Using PET-OMat-S in UPET, we obtain the change in volume per atom, substitution energy and distance to the site's neighbours of 12 nickel-doped crystals. The table below lists the results.

| crystal | crystal structure | defect | change in volume (%) | substitution energy (eV) | mean distance to neighbours (Å) |
|---|---|---|---|---|---|
| ZrSi2 | Fddd | Ni-doped, cell of 36 atoms | -0.313 | 1.009 | 2.96 |
| TaAlCoRu | P4mm | Ni-doped, cell of 32 atoms | -0.620 | 0.863 | 2.82 |
| ZnAl3 | Cu3Au type | Ni-doped, cell of 32 atoms | -2.088 | -0.759 | 2.75 |
| VPt3 | Cu3Au type | Ni-doped, cell of 32 atoms | -0.904 | 0.245 | 2.72 |
| NaSc2AgTe2Se2 | P4/mmm | Ni-doped, cell of 32 atoms | -1.458 | 0.167 | 2.70 |
| Al3CoCu | P3m1 | Ni-doped, cell of 30 atoms | -0.605 | -0.768 | 2.56 |
| Al4CuIr | I422 | Ni-doped, cell of 24 atoms | -1.718 | 0.757 | 2.53 |
| TiPtGe | half-Heusler | Ni-doped, cell of 24 atoms | -1.743 | 0.714 | 2.50 |
| V5S4 | I4/m | Ni-doped, cell of 27 atoms | 0.199 | 1.123 | 2.48 |
| MgRh6As4 | P-6m2 | Ni-doped, cell of 33 atoms | -0.622 | 0.444 | 2.44 |
| CuInS2 | P-4m2 | Ni-doped, cell of 32 atoms | -0.372 | 0.635 | 2.26 |
| CuCSN | R3m | Ni-doped, cell of 32 atoms | -1.202 | 0.564 | 1.85 |

The distance to the site's neighbours ranges from 1.85 Å for Ni-doped CuCSN to 2.96 Å for Ni-doped ZrSi2. Across the table, the change in volume per atom gives no clear indication of the distance to the site's neighbours. The energies given are for neutral defects whose atoms are exchanged with the pure elements.